### Density of states near the Fermi level, Fermi velocity and lattice parameter a of crystals with the Heusler structure that contain copper

This entry collects density of states near the Fermi level, Fermi velocity and lattice parameter a of 6 crystals with the Heusler structure that contain copper. We calculated everything with HSE06, using the unnamed code.

```
crystal  DOS within 0.2 eV of the Fermi level (states/eV per atom)  mean Fermi velocity (×10⁵ m/s)  a (Å)
ScInCu2                                                      0.281                            7.57  6.407
HfInCu2                                                      0.271                            8.80  6.387
MgScCu2                                                      0.561                            6.03  6.414
Al2CuIr                                                      0.291                           10.12  5.981
YInCu2                                                       0.269                            8.30  6.641
Al2NiCu                                                      0.177                           13.29  5.831
```

On the whole, crystals with a higher Fermi velocity have a smaller lattice parameter a, though not every pair follows this. Not every pair follows it. For YInCu2 the Fermi velocity is 8.30 ×10⁵ m/s and for ScInCu2 it is 7.57 ×10⁵ m/s, but the lattice parameter a of YInCu2 (6.641 Å) is larger than that of ScInCu2 (6.407 Å). The lattice parameter a of YInCu2 is largest in the table at 6.641 Å, while that of Al2NiCu is smallest at 5.831 Å.